A survey of transverse speed of sound and Young's modulus in crystals that contain phosphorus

For 7 crystals that contain phosphorus we collect here the transverse speed of sound and Young's modulus, obtained from calculations with revPBE+D3(BJ) in SIESTA. Only the mean atomic mass is not a calculated quantity here. It is determined by the chemical formula.

| crystal | structure | mean atomic mass (u) | transverse speed of sound (km/s) | Young's modulus (GPa) |
|---|---|---|---|---|
| In2AsP | P-4m2 | 83.88 | 2.33 | 73 |
| In4SbP3 | P-43m | 84.25 | 2.28 | 68 |
| Ga3SbAsP | Imm2 | 72.80 | 2.84 | 103 |
| In4AsP3 | P-43m | 78.39 | 2.41 | 75 |
| In3SbAsP | Imm2 | 95.35 | 2.11 | 63 |
| InP | zinc blende | 72.90 | 2.55 | 80 |
| In4As3P | P-43m | 89.38 | 2.20 | 67 |

The Young's modulus is highest for Ga3SbAsP (103 GPa) and lowest for In3SbAsP (63 GPa). Sorting the crystals by Young's modulus gives exactly the same order as sorting them by transverse speed of sound, without a single exception.